Computed entropy at 298 K and longitudinal speed of sound of crystals that contain silicon

The calculations covered 9 crystals that contain silicon. They were done in VASP 6.6.1 with PBEsol. The table records the entropy at 298 K and longitudinal speed of sound for each.

\begin{tabular}{lrrr}
\hline
crystal & structure & entropy at 298 K (J/(K·mol of atoms)) & longitudinal speed of sound (km/s) \\
\hline
Si3GeO8 & Cmmm & 9.54 & 10.513 \\
TiSi2C3 & I-4m2 & 11.51 & 9.439 \\
VSi2 & P6\_422 & 18.61 & 9.144 \\
V3Si & Pm-3n & 24.29 & 6.659 \\
Ru4Si3Ge & R3 & 23.94 & 6.400 \\
SrCaCu4Si4 & Cmmm & 29.29 & 6.000 \\
HfFeSi & Pnma & 26.77 & 5.724 \\
Si2GeSn & P-4m2 & 28.78 & 5.512 \\
TaPtSi & Pnma & 32.79 & 4.867 \\
\hline
\end{tabular}

Entropy at 298 K and longitudinal speed of sound tended to move in opposite directions. A higher entropy at 298 K usually came with a lower longitudinal speed of sound. Compare V3Si with Ru4Si3Ge. The entropy at 298 K of V3Si was 24.29 J/(K·mol of atoms), that of Ru4Si3Ge was 23.94 J/(K·mol of atoms). The longitudinal speed of sound came to 6.659 km/s and 6.400 km/s. So the longitudinal speed of sound of V3Si was higher, against the tendency. The highest longitudinal speed of sound belonged to Si3GeO8. It came to 10.513 km/s. The lowest belonged to TaPtSi, at 4.867 km/s.